# Crystals that contain gold compared by formation energy, density of states near the Fermi level, Fermi velocity and mean nearest-neighbour distance

For 7 crystals that contain gold, the formation energy, density of states near the Fermi level, Fermi velocity and mean nearest-neighbour distance below were calculated with LDA in SIESTA 5.4.2.

```
crystal	formation energy (eV/atom)	DOS within 0.2 eV of the Fermi level (states/eV per atom)	mean Fermi velocity (×10⁵ m/s)	mean nearest-neighbour distance (Å)
MgScAu2 (Heusler)	-0.83	0.491	7.4	2.83
MgAu3 (Cu3Au type)	-0.42	0.298	10.9	2.87
AgAuO2 (R-3m)	-0.08	0.463	3.1	2.07
AgAu (Pmmn)	-0.04	0.244	11.8	2.83
CuAgAuSn (F-43m)	0.05	0.216	11.5	2.78
AuRh3 (Cmmm)	0.20	1.625	3.2	2.71
NiAu (R-3m)	0.24	1.304	2.8	2.62
```

Where the mean nearest-neighbour distance is larger, the Fermi velocity is mostly higher as well. MgScAu2 runs against this: its mean nearest-neighbour distance is larger than that of CuAgAuSn (2.83 Å against 2.78 Å), but its Fermi velocity is lower (7.4 ×10⁵ m/s against 11.5 ×10⁵ m/s). The mean nearest-neighbour distance ranges from 2.07 Å for AgAuO2 to 2.87 Å for MgAu3.